Listed below are 9 crystals that contain oxygen and their density, mean nearest-neighbour distance and band gap, each computed in the unnamed code with PBE+U+D3(BJ).

```
crystal    structure  density (g/cm³)  mean nearest-neighbour distance (Å)  band gap (eV)
AgAu3O2         R-3m           11.413                                 2.08           0.83
TiO2        P4_2/mnm            4.187                                 1.96           2.18
Cu3AgO2         R-3m            6.445                                 1.91           0.24
Mg5ZnO6       P4/mmm            4.153                                 2.10           3.24
ScInCu2O4      P-3m1            5.430                                 1.94           1.59
HfTiO4        I4_1md            6.912                                 1.98           2.63
HfTi3O8         Immm            5.616                                 1.97           2.30
HfO2        P4_2/mnm            9.181                                 2.09           3.94
Hf3TiO8         Immm            8.099                                 2.03           2.85
```

Of the crystals listed, Mg5ZnO6 has the largest mean nearest-neighbour distance, 2.10 Å, and Cu3AgO2 has the smallest mean nearest-neighbour distance, 1.91 Å. In general, the band gap is larger where the mean nearest-neighbour distance is larger. This does not hold for AgAu3O2 compared with HfTi3O8. With a larger mean nearest-neighbour distance, 2.08 Å versus 1.97 Å, AgAu3O2 nonetheless has a smaller band gap, 0.83 eV versus 2.30 eV.